**Calculated minimum direct gap and lattice parameter a for crystals of space group Cmmm that contain bromine**

Below are minimum direct gap and lattice parameter a of 7 crystals of space group Cmmm that contain bromine. All values were calculated in GPAW with PBE.

| crystal | minimum direct gap (eV) | a (Å) |
|---|---|---|
| K4Br3Cl | 4.04 | 7.9737 |
| Cs4Br3Cl | 4.36 | 8.6977 |
| MgZnBr4 | 2.17 | 9.2409 |
| Li4BrCl3 | 5.41 | 7.4118 |
| Tl4Br3Cl | 1.97 | 8.0127 |
| Cs4HBr2F | 3.44 | 11.7753 |
| In4Br3Cl | 1.07 | 7.9056 |

The lattice parameter a is largest for Cs4HBr2F (11.7753 Å) and smallest for Li4BrCl3 (7.4118 Å). Here the lattice parameter a says little about the minimum direct gap.